## Volume per atom, maximum zone-centre phonon frequency without LO shift and minimum optical phonon frequency of crystals of three elements

This page collects the calculated volume per atom, maximum zone-centre phonon frequency without LO shift and minimum optical phonon frequency of 12 crystals of three elements, obtained with vdW-DF-cx in SIESTA 5.4.2.

| crystal | structure | volume per atom (Å³) | max. phonon at Γ, no LO shift (cm⁻¹) | min. optical phonon at Γ (cm⁻¹) |
|---|---|---|---|---|
| TaMoTe4 | Pm | 25.47 | 253 | 46 |
| MgHgS2 | R3m | 24.60 | 338 | 46 |
| In2SbN | P-4m2 | 24.52 | 381 | 45 |
| SiSnAs2 | I-42d | 24.21 | 388 | 41 |
| AlIn2As3 | P-3m1 | 22.01 | 214 | 53 |
| GePbO2 | P4mm | 16.30 | 428 | 92 |
| CaSiF6 | Fm-3m | 15.60 | 708 | -89 |
| LaYO3 | P3m1 | 14.82 | 496 | 123 |
| MgIr2Si | Heusler | 13.52 | 385 | 156 |
| HfTa3C4 | Pm-3m | 11.31 | 671 | 147 |
| LiNbO3 | R-3 | 11.13 | 767 | 172 |
| MgZnO2 | P4/mmm | 9.77 | 489 | 177 |

Where the volume per atom is larger, the minimum optical phonon frequency is usually lower. One exception is TaMoTe4 compared with CaSiF6: a larger volume per atom (25.47 Å³ against 15.60 Å³), but a higher minimum optical phonon frequency (46 cm⁻¹ against -89 cm⁻¹).

At 25.47 Å³, the volume per atom of TaMoTe4 is the largest in the table. At 9.77 Å³, that of MgZnO2 is the smallest. The 4 crystals that contain oxygen have a mean volume per atom of 13.01 Å³, the others one of 20.16 Å³.

In this table a negative frequency denotes an imaginary mode. Its presence means the structure is unstable as given.